# Computed formation energies: crystals that contain magnesium

In the table, 13 crystals that contain magnesium are given with their formation energies, which were obtained from PBE calculations in ABINIT. The mean atomic mass is not a calculated result but follows from the formula.

```
crystal            structure  formation energy (eV/atom)  mean atomic mass (u)
CaMgF4                Pmn2_1                       -3.59                    23
Mg2ZrSiO6                 R3                       -2.82                    26
Mg2HfTiO6             P4/mmm                       -2.51                    37
Mg5ZnO6                 C2/m                       -2.44                    24
Mg3ZnO4                   Cm                       -2.31                    25
MgVO3       cubic perovskite                       -2.14                    25
MgV2O6                 Fm-3m                       -2.08                    25
Na2MgMn3O8              R-3m                       -1.87                    26
Mg2Te3C2O3                C2                       -0.73                    50
MgHgTeSe                 R3m                       -0.62                   108
YMgCdAu                F-43m                       -0.55                   106
Mg3P2                  Pn-3m                       -0.50                    27
Mg3Sb2                 Pn-3m                       -0.26                    63
```

When the crystals are compared by formation energy, those with the higher values are mostly found to have a higher mean atomic mass too. This does not hold for every pair. MgV2O6 has a higher formation energy than Mg2HfTiO6 (-2.08 eV/atom against -2.51 eV/atom), but a lower mean atomic mass (25 u against 37 u).